Crystals of space group Pm that contain arsenic: mean nearest-neighbour distance, shear modulus and density

Calculations with PBEsol, performed in VASP, yield the mean nearest-neighbour distance, shear modulus and density of the 14 crystals of space group Pm that contain arsenic listed below.

| crystal | mean nearest-neighbour distance (Å) | shear modulus (GPa) | density (g/cm³) |
|---|---|---|---|
| Ga4AsP3 | 2.3621 | 50.0 | 4.5 |
| Al4AsP3 | 2.3776 | 42.5 | 2.7 |
| AlGa2InAsP3 | 2.3915 | 42.2 | 4.2 |
| Ga4SbAs2P | 2.4340 | 39.5 | 5.2 |
| Al4As3P | 2.4158 | 39.4 | 3.4 |
| Li6AsPO8 | 1.7483 | 39.3 | 2.8 |
| AlInAsP | 2.4450 | 35.0 | 4.3 |
| AlIn3As2P2 | 2.4870 | 32.1 | 4.8 |
| In4AsP3 | 2.5543 | 30.4 | 5.0 |
| Al2GaInSb2As2 | 2.5348 | 29.7 | 4.8 |
| Al2GaInSb3As | 2.5863 | 26.7 | 4.9 |
| Al2In2Sb3As | 2.6358 | 23.6 | 5.0 |
| Ag6AsPSe8 | 2.4100 | 10.7 | 6.1 |
| K4Na4AsPCl2 | 2.9960 | 7.0 | 2.0 |

A higher shear modulus goes, as a rule, with a smaller mean nearest-neighbour distance. Of AlIn3As2P2 and Ag6AsPSe8, it is AlIn3As2P2 that has the higher shear modulus (32.1 GPa, against 10.7 GPa for Ag6AsPSe8). Its mean nearest-neighbour distance, however, is larger: 2.4870 Å against 2.4100 Å. With respect to the shear modulus, the extremes are Ga4AsP3 at 50.0 GPa and K4Na4AsPCl2 at 7.0 GPa.